The lattice parameter a, formation energy and lattice parameter b of crystals of space group Pm that contain arsenic

For 10 crystals of space group Pm that contain arsenic we list here the lattice parameter a, formation energy and lattice parameter b, which were obtained from calculations with WC, carried out in SIESTA 5.4.2.

| crystal | a (Å) | formation energy (eV/atom) | b (Å) |
|---|---|---|---|
| K4Na4AsPCl2 | 8.020 | -0.92 | 4.8711 |
| AlInSbAs | 7.526 | -0.19 | 4.3371 |
| AlGaSbAs | 7.279 | -0.23 | 4.2036 |
| In4AsP3 | 6.901 | -0.19 | 4.2075 |
| AlBSbAs | 6.856 | 0.16 | 3.8459 |
| Al2Ga2As3P | 6.558 | -0.41 | 3.9911 |
| Al2Ga2AsP3 | 6.430 | -0.46 | 3.9123 |
| Al4AsP3 | 6.428 | -0.57 | 3.9149 |
| Ga4AsP3 | 6.422 | -0.37 | 3.8981 |
| AlGa2InAs2N2 | 6.116 | -0.35 | 3.6196 |

A tendency can be seen between the two properties, in that a larger lattice parameter b usually comes with a larger lattice parameter a. Compare Al4AsP3 and AlBSbAs. Although the lattice parameter b of Al4AsP3 is larger (3.9149 Å against 3.8459 Å), its lattice parameter a (6.428 Å) is smaller than the 6.856 Å of AlBSbAs. The lattice parameter a shows no consistent trend along the series Al4AsP3 6.428 Å, Ga4AsP3 6.422 Å, In4AsP3 6.901 Å, in which one element descends its group of the periodic table.